The table below lists the density of states near the Fermi level and substitution energy of 9 point defects in crystals that contain cobalt, all calculated with PBE in SIESTA.

| crystal | crystal structure | defect | DOS within 0.4 eV of the Fermi level (states/eV per atom) | substitution energy (eV) |
|---|---|---|---|---|
| TaCo2Ir | P4/mmm | Pd-doped, cell of 32 atoms | 0.91 | 0.589 |
| Al2Co | P2/m | Si-doped, cell of 24 atoms | 0.54 | -0.012 |
| Co2PdPtSi2 | P-4m2 | Zn-doped, cell of 24 atoms | 0.44 | 0.504 |
| LuGa5Co | P4/mmm | Sn-doped, cell of 28 atoms | 0.36 | 0.752 |
| CoPtSi2 | Pmc2_1 | Mn-doped, cell of 32 atoms | 0.31 | 0.561 |
| CoPtSi4 | R-3m | Al-doped, cell of 24 atoms | 0.30 | 3.000 |
| Co3NiSi8 | Pmmm | Ge-doped, cell of 24 atoms | 0.28 | 0.794 |
| CoNi2RuSi8 | P4/mmm | Au-doped, cell of 24 atoms | 0.26 | 1.725 |
| CoNi3Si8 | P4/mmm | Cu-doped, cell of 48 atoms | 0.26 | 1.946 |

As a rule of thumb for this set, the higher the substitution energy, the lower the density of states near the Fermi level, with some exceptions. The trend does not hold for Pd-doped TaCo2Ir and Zn-doped Co2PdPtSi2. Pd-doped TaCo2Ir has a higher substitution energy than Zn-doped Co2PdPtSi2 (0.589 eV and 0.504 eV). Its density of states near the Fermi level of 0.91 states/eV per atom is still higher than the 0.44 states/eV per atom of Zn-doped Co2PdPtSi2. We treat the defects as neutral and take the pure elements as the source and sink for added or removed atoms.